Mean nearest-neighbour distance and formation energy for a set of crystals that contain phosphorus

Listed below are 12 crystals that contain phosphorus with their mean nearest-neighbour distance and formation energy. The values were calculated in VASP at the LDA level.

```
crystal        structure  mean nearest-neighbour distance (Å)  formation energy (eV/atom)
Al3In3P2N4          P3m1                                 2.08                      -0.495
ZnCdPF             P-6m2                                 2.33                      -0.919
Al3In3Sb5P            Cm                                 2.57                      -0.137
Ga4AsP3              R3m                                 2.34                      -0.385
In5Sb2As2P           R3m                                 2.64                      -0.124
RbGaCuP2           P-4m2                                 2.55                      -0.205
Al2In8Sb3AsP6         Pm                                 2.54                      -0.158
Al5SbAs3P            R3m                                 2.44                      -0.392
MnP                 Pnma                                 2.22                      -0.757
Ga3AsP2             Imm2                                 2.35                      -0.379
Al2In8SbAs3P6         Pm                                 2.51                      -0.218
AlGa3P4               Cm                                 2.34                      -0.453
```

- Of the crystals in the table, In5Sb2As2P had the highest formation energy, at -0.124 eV/atom, and ZnCdPF the lowest, at -0.919 eV/atom.
- Where the mean nearest-neighbour distance was larger, the formation energy was usually higher too.
- The tendency did not hold for ZnCdPF and Al3In3P2N4. ZnCdPF had a mean nearest-neighbour distance of 2.33 Å and a formation energy of -0.919 eV/atom, while Al3In3P2N4 had 2.08 Å and -0.495 eV/atom, so the larger mean nearest-neighbour distance came with the lower formation energy.